The bulk modulus and estimated Vickers hardness shown for these 8 crystals of two elements are calculated values, obtained with PW91 in GPAW 26.7.0. One column stands apart: the mean atomic mass follows from the composition, not from the calculations.

```
crystal    structure  bulk modulus (GPa)  estimated Vickers hardness (GPa)  mean atomic mass (u)
InSb     zinc blende                  38                               3.0                118.29
InAs     zinc blende                  50                               3.8                 94.87
AlP      zinc blende                  83                               7.1                 28.98
InN         wurtzite                 125                               8.2                 64.41
BAs      zinc blende                 133                              19.0                 42.87
GaN         wurtzite                 185                              15.0                 41.87
AlN         wurtzite                 196                              18.3                 20.49
BN          wurtzite                 375                              58.1                 12.41
```

Sorting the table by bulk modulus reveals a broad trend: crystals with a higher bulk modulus mostly have a higher estimated Vickers hardness too. The rule does not hold for every pair. GaN has a higher bulk modulus than BAs (185 GPa against 133 GPa), yet a lower estimated Vickers hardness (15.0 GPa against 19.0 GPa). InSb has the lowest bulk modulus in the set, 38 GPa, while that of BN is the highest, at 375 GPa. Replacing one element, step by step, by the one below it in the same group lowers the bulk modulus throughout: BN 375 GPa, AlN 196 GPa, GaN 185 GPa, InN 125 GPa.